Volume per atom and formation energy of crystals that contain terbium

The table lists the volume per atom and formation energy of 7 crystals that contain terbium, calculated with PBE in VASP 6.6.1. No calculation is needed for the mean atomic mass: the formula gives it.

```
crystal            mean atomic mass (u)  volume per atom (Å³)  formation energy (eV/atom)
TbCoHg (Pnma)                       139                  20.0                       -0.16
Tb2Ga3Co14 (R3m)                     71                  13.1                       -0.20
TbAlFe (Amm2)                        81                  18.2                       -0.28
TbFe6Ge6 (Cmcm)                      72                  14.2                       -0.28
TbCo4P12 (Im-3)                      45                  13.9                       -0.55
Tb3Al2Ni6 (Im-3m)                    80                  16.1                       -0.55
Tb2V2Hg (P2/m)                      124                  22.5                        0.08
```

The volume per atom is largest for Tb2V2Hg, at 22.5 Å³, and smallest for Tb2Ga3Co14, at 13.1 Å³. In most pairs of crystals, the one with the larger volume per atom also has the higher mean atomic mass. TbCo4P12 goes against this: its volume per atom is larger than that of Tb2Ga3Co14 (13.9 Å³ against 13.1 Å³), yet its mean atomic mass is lower (45 u against 71 u).